### Calculated minimum optical phonon frequency, elastic constant C13 and bulk modulus for crystals that contain zirconium

The data set contains 12 crystals that contain zirconium. For each, the minimum optical phonon frequency, elastic constant C13 and bulk modulus were calculated with MACE-MPA-0, using MACE.

| crystal | structure | min. optical phonon at Γ (cm⁻¹) | C13 (GPa) | bulk modulus (GPa) |
|---|---|---|---|---|
| ZrWTe8 | P422 | 63.72 | 10.0 | 37.8 |
| Zr2Hf2SnS10 | R-3m | 26.29 | 40.9 | 54.3 |
| Zr3Mn3Sn2 | P-6m2 | 24.31 | 40.9 | 65.3 |
| ZrHfN2O | I4mm | 130.03 | 101.2 | 127.8 |
| Mg2ZrTiO6 | R3 | 186.49 | 75.6 | 145.6 |
| Zr2HfSi3C6 | P31m | 85.77 | 122.3 | 161.7 |
| Zr4AlC3 | P6_3/mmc | 48.88 | 103.1 | 188.3 |
| Zr2VN3 | P-3m1 | 111.54 | 168.0 | 235.3 |
| Zr2Hf3O10 | I4/mmm | 53.83 | 85.7 | 240.4 |
| ZrHfVN3 | P-3m1 | 73.39 | 187.9 | 252.7 |
| ZrHf3N4 | P4/mmm | 82.05 | 160.3 | 273.6 |
| ZrTaN2 | P-6m2 | 136.70 | 176.1 | 293.5 |

The elastic constant C13 ranges from 10.0 GPa for ZrWTe8 to 187.9 GPa for ZrHfVN3. As a tendency, the bulk modulus is higher for crystals whose elastic constant C13 is higher. The tendency does not hold for Zr2HfSi3C6 and Zr2Hf3O10. Although the elastic constant C13 of Zr2HfSi3C6 is higher (122.3 GPa compared with 85.7 GPa), its bulk modulus, 161.7 GPa, is lower than that of Zr2Hf3O10, 240.4 GPa. For the 5 crystals that contain nitrogen, the elastic constant C13 averages 158.7 GPa. The other crystals average 68.4 GPa. The data set includes crystals that exist only on paper. Whether each of them can be made is not something these calculations reveal.